The table below lists the mean nearest-neighbour distance and density of 14 crystals of space group Immm that contain sulfur. All values were calculated with PBE in VASP 6.6.1.

| crystal | mean nearest-neighbour distance (Å) | density (g/cm³) |
|---|---|---|
| Hg5SeS4 | 2.76 | 9.032 |
| SnBi2S3 | 2.92 | 6.918 |
| Cd7Se5S2 | 2.80 | 6.452 |
| Cd5SeS4 | 2.74 | 5.963 |
| La2YS3 | 2.84 | 5.350 |
| Rb2PtS2 | 2.81 | 5.247 |
| Ge7Se5S2 | 2.77 | 5.226 |
| Zn5SeS4 | 2.53 | 5.156 |
| LaY2S3 | 2.78 | 5.072 |
| GaIn2S3 | 2.74 | 4.999 |
| ZrHfGe2S8 | 2.44 | 4.304 |
| Sc3SN2 | 2.25 | 3.969 |
| Sc3S2N | 2.40 | 3.756 |
| Mg2SnS3 | 2.63 | 3.552 |

Of all crystals in the table, SnBi2S3 has the largest mean nearest-neighbour distance, at 2.92 Å, and Sc3SN2 the smallest, at 2.25 Å. Crystals with a higher density tend to have a larger mean nearest-neighbour distance as well. The tendency does not hold for Hg5SeS4 compared with La2YS3. With 9.032 g/cm³ its density is higher than the 5.350 g/cm³ of La2YS3, while its mean nearest-neighbour distance of 2.76 Å is smaller than 2.84 Å. For Zn5SeS4 2.53 Å, Cd5SeS4 2.74 Å, Hg5SeS4 2.76 Å, each step down the group brings an increase in mean nearest-neighbour distance.

PBE usually gives volumes slightly larger than measured, and so densities slightly too low.